The table lists effective hole mass, minimum direct gap and effective electron mass for 7 crystals of four elements, calculated with LAK in VASP 6.6.1. The crystal structures had been relaxed with r2SCAN+D3(BJ) before these calculations. The mean atomic mass is not a calculated result. It follows from the formula.

```
crystal           hole mass (mₑ)  minimum direct gap (eV)  mean atomic mass (u)  electron mass (mₑ)
WMoSeS3 (P3m1)               0.7                      1.7                    76                0.58
ScSbTe2Se (R3m)              0.6                      1.2                   100                0.36
Al4TeSeS2 (P3m1)             0.3                      2.0                    47                0.70
ZrHfSnS6 (P3m1)              0.9                      2.1                    65                0.66
ZrHfSnSe6 (P3m1)             0.3                      1.5                    96                0.49
BiSbTe2Se (R3m)              0.1                      0.5                   133                0.12
MgCd2SnO4 (Amm2)             0.7                      0.9                    54                0.38
```

Of all entries, ZrHfSnS6 has the largest minimum direct gap at 2.1 eV, while BiSbTe2Se has the smallest at 0.5 eV. Where the effective electron mass is larger, the minimum direct gap is larger in most cases. Al4TeSeS2 and ZrHfSnS6 run against this: Al4TeSeS2 has the larger effective electron mass (0.70 mₑ against 0.66 mₑ), yet its minimum direct gap is smaller, 2.0 eV against 2.1 eV. Mean minimum direct gap: 1.9 eV for the 3 crystals that contain sulfur, 1.0 eV for the rest.